### Crystals of space group R-3m: bulk modulus, Debye temperature, Poisson's ratio and elastic constant C13

So we have 13 crystals of space group R-3m. For each, the table shows the bulk modulus, Debye temperature, Poisson's ratio and elastic constant C13, calculated with EAM. The code was LAMMPS 22 Jul 2025.

| crystal | bulk modulus (GPa) | elastic Debye temperature (K) | Poisson's ratio | C13 (GPa) |
|---|---|---|---|---|
| Co3AgW2 | 222.78 | 343.7 | 0.341 | 161 |
| Ta3Mo2 | 214.50 | 319.9 | 0.321 | 146 |
| Co2Au3 | 176.21 | 227.5 | 0.385 | 133 |
| AgAu4 | 150.20 | 170.7 | 0.407 | 119 |
| Co3Pd | 176.79 | 361.5 | 0.349 | 118 |
| Co2Ni2Pd | 171.58 | 378.7 | 0.335 | 111 |
| Fe2Ni5 | 185.64 | 443.1 | 0.319 | 110 |
| Co2Ag3 | 142.56 | 303.7 | 0.345 | 95 |
| FeNi2Au | 132.72 | 246.2 | 0.378 | 95 |
| Ni3Pd | 152.46 | 360.3 | 0.327 | 94 |
| Ni3Ag2 | 117.57 | 278.9 | 0.355 | 83 |
| CuAg | 114.47 | 258.4 | 0.364 | 81 |
| Ag4Au | 109.74 | 208.9 | 0.369 | 76 |

Put the Debye temperature next to the Poisson's ratio. Mostly, when one goes up, the other goes down. The trend isn't perfect. Compare Co3Pd with Ta3Mo2. Debye temperature: 361.5 K and 319.9 K. Poisson's ratio: 0.349 and 0.321. So Co3Pd has the higher Debye temperature, but its Poisson's ratio is higher. The Debye temperature runs from 170.7 K for AgAu4 up to 443.1 K for Fe2Ni5. There are 4 crystals here that contain gold. On average their Debye temperature is 213.3 K, against 338.7 K for the remaining ones.